# Films with (100) faces: density of states near the Fermi level and work function

This data set holds 14 films with (100) faces with their density of states near the Fermi level and work function, all calculated with r2SCAN using the unnamed plane-wave code. The structures used here had first been relaxed with PBE.

| crystal | crystal structure | film | DOS within 0.2 eV of the Fermi level (states/eV per atom) | work function (eV) |
|---|---|---|---|---|
| Co2NiSi6(100) | I4/mmm | 7.6 Å | 0.51 | 5.1 |
| NiPtSi2(100) | Pmn2_1 | 7.0 Å | 0.40 | 4.9 |
| WAs2(100) | C2/m | 8.0 Å | 0.64 | 4.7 |
| Ru2SbP(100) | Pmn2_1 | 4.7 Å | 0.87 | 4.7 |
| Au9HgSn2(100) | C2 | 8.8 Å | 0.29 | 4.6 |
| FeMoAs2(100) | Pmn2_1 | 10.0 Å | 0.53 | 4.5 |
| MoSiGe(100) | Pmn2_1 | 3.4 Å | 0.46 | 4.5 |
| AlAu(100) | – | 13 Å, Al at the surface | 0.25 | 4.4 |
| TaWSi2Ge2(100) | C2/m | 12.3 Å | 0.50 | 4.4 |
| W2MoSi6(100) | Fmmm | 9.1 Å | 0.45 | 4.3 |
| Ta4NbC5(100) | C2/m | 18.3 Å | 0.28 | 4.2 |
| VRuN(100) | I-4m2 | 6.1 Å | 0.80 | 4.2 |
| GePb2(100) | I-4m2 | 4.7 Å | 0.66 | 4.0 |
| Al3TlAu4(100) | – | 13 Å, Tl at the surface | 0.37 | 3.9 |

The work function and the density of states near the Fermi level showed no clear relation in this table. Of all entries, Ru2SbP(100) had the highest density of states near the Fermi level, at 0.87 states/eV per atom, and AlAu(100) the lowest, at 0.25 states/eV per atom.